**Density and volume per atom of crystals of space group P1, calculated values**

The table lists the density and volume per atom of 11 crystals of space group P1, calculated with PET-OMat-S in UPET 0.3.1. Calculations of this kind do not show whether all of these crystals can be made, and some exist only on paper.

\begin{tabular}{lrr}
\hline
crystal & density (g/cm³) & volume per atom (Å³) \\
\hline
ZnCu2SnSe3S & 5.2 & 22.9 \\
Al2GaInN4 & 5.0 & 12.1 \\
MgMo2P2O10 & 3.8 & 12.9 \\
In12Bi2SbAs3P6 & 5.3 & 30.1 \\
HfZn4Si2GeN8 & 6.1 & 11.6 \\
MgW2P2O10 & 5.2 & 13.1 \\
MgCr2P2O10 & 3.4 & 11.5 \\
Si8GeSn3 & 3.8 & 24.0 \\
Si2GeN4 & 3.9 & 11.3 \\
Al8Ag3Au4Pt & 9.1 & 17.3 \\
SiO2 & 1.9 & 17.5 \\
\hline
\end{tabular}

In this table, the density and the volume per atom vary largely independently of each other. For a crystal, the density is the mean atomic mass divided by the volume per atom, and with u and Å³ a factor of 1.6605 converts it to g/cm³.

The volume per atom spans from 11.3 Å³ for Si2GeN4 to 30.1 Å³ for In12Bi2SbAs3P6. For the 3 crystals that contain nitrogen, the mean volume per atom is 11.7 Å³. The remaining crystals average 18.7 Å³.